**Notes on crystals of space group Cm that contain arsenic: formation energy and band gap**

Below you find the formation energy and band gap for 7 crystals of space group Cm that contain arsenic. The numbers are calculated values. We used r2SCAN in GPAW.

```
crystal,formation energy (eV/atom),band gap (eV)
Al3Ga4As7,-0.531,1.63
Al8In2As5P5,-0.621,1.48
Al5InAs3P3,-0.630,1.81
Al3GaIn2Sb2As4,-0.411,1.00
In6Sb3As2P,-0.069,0.00
Al3In3AsP5,-0.539,1.90
AlGaIn4As6,-0.430,0.46
```

The formation energy and the band gap mostly move in opposite directions here. Where the formation energy is higher, the band gap is usually smaller. Al3Ga4As7 and Al8In2As5P5 break the pattern. Al3Ga4As7 has the higher formation energy, at -0.531 eV/atom against -0.621 eV/atom. Its band gap, 1.63 eV, is larger than the 1.48 eV of Al8In2As5P5. The formation energy spans a range from -0.630 eV/atom for Al5InAs3P3 to -0.069 eV/atom for In6Sb3As2P.